**Crystals of space group P-3m1 that contain antimony, computed electron mean free path at 300 K, basal-plane product of resistivity and mean free path and phonon-limited resistivity at 300 K**

For 7 crystals of space group P-3m1 that contain antimony, electron mean free path at 300 K, basal-plane product of resistivity and mean free path and phonon-limited resistivity at 300 K were computed. The method was PBEsol, and the program was the unnamed code. The table shows the results.

| crystal | electron mean free path at 300 K (nm) | basal-plane product of resistivity and mean free path (×10⁻¹⁶ Ω m²) | resistivity from phonons at 300 K (μΩ cm) |
|---|---|---|---|
| Ag3Sb | 11.30 | 8.8 | 9.54 |
| Ag2AuSb | 8.09 | 9.3 | 13.54 |
| Lu3Sb2S | 7.83 | 21.3 | 33.98 |
| Y3Sb2S | 7.76 | 22.8 | 36.84 |
| La3Sb2S | 7.25 | 27.1 | 44.30 |
| CuAgSb2 | 7.07 | 9.4 | 15.48 |
| Sc3Sb2S | 6.55 | 18.6 | 37.85 |

The basal-plane product of resistivity and mean free path is largest for La3Sb2S (27.1 ×10⁻¹⁶ Ω m²) and smallest for Ag3Sb (8.8 ×10⁻¹⁶ Ω m²). Sorted by basal-plane product of resistivity and mean free path, the crystals show a mostly rising phonon-limited resistivity at 300 K. A crystal with a larger basal-plane product of resistivity and mean free path usually has a higher phonon-limited resistivity at 300 K. Lu3Sb2S does not follow this. Its basal-plane product of resistivity and mean free path is larger than that of Sc3Sb2S, 21.3 ×10⁻¹⁶ Ω m² against 18.6 ×10⁻¹⁶ Ω m². Yet its phonon-limited resistivity at 300 K is lower: 33.98 μΩ cm against 37.85 μΩ cm. Split the table by whether the crystals contain sulfur. The 4 that do have a mean basal-plane product of resistivity and mean free path of 22.5 ×10⁻¹⁶ Ω m². The others have a mean of 9.2 ×10⁻¹⁶ Ω m².